### Results for crystals that contain lithium: band gap and mean nearest-neighbour distance

Calculations with HSE06 in the unnamed code provided the band gap and mean nearest-neighbour distance of 17 crystals that contain lithium, which are listed in the table below. The mean atomic mass in the table is not a calculated result but follows directly from the chemical formula.

```
crystal     structure  mean atomic mass (u)  band gap (eV)  mean nearest-neighbour distance (Å)
LiAu8          I4/mmm                   176           0.00                                 2.85
LiPt8          I4/mmm                   174           0.00                                 2.69
LiPd2Sn       Heusler                    85           0.00                                 2.72
LiAgB2Te4         I-4                    81           2.07                                 2.40
Li3VTe4         P-43m                    73           1.84                                 2.59
LiAlTe2         I-42d                    72           3.13                                 2.66
Li2HgSiSe4       Aem2                    70           2.68                                 2.38
LiTa2AgO6          R3                    57           3.99                                 1.99
LiPd        CsCl type                    57           0.00                                 2.58
LiCo2Ge       Heusler                    49           0.00                                 2.39
LiCoNiGe        F-43m                    49           0.00                                 2.40
Ba2LiRuO6       Fm-3m                    48           0.00                                 2.09
LiNb2AgO6          R3                    40           3.81                                 1.94
Li2SeC2SN2         Pm                    22           5.30                                 1.49
LiScO2           R-3m                    21           5.34                                 1.85
Li2O             Pnma                    10           7.51                                 1.93
Li3N        ReO3 type                     9           1.72                                 1.92
```

Although the mean nearest-neighbour distance of LiPt8 (2.69 Å) is close to that of LiAlTe2 (2.66 Å), their band gap differs clearly: 0.00 eV against 3.13 eV. In general, a larger mean nearest-neighbour distance goes with a smaller band gap, although the trend is not strict. LiAlTe2 and Ba2LiRuO6 run against this tendency. LiAlTe2 has the larger mean nearest-neighbour distance of the two (2.66 Å and 2.09 Å), while its band gap is larger (3.13 eV and 0.00 eV). Averaged over the 5 crystals that contain oxygen, the band gap is 4.13 eV. For the remaining crystals the mean is 1.40 eV.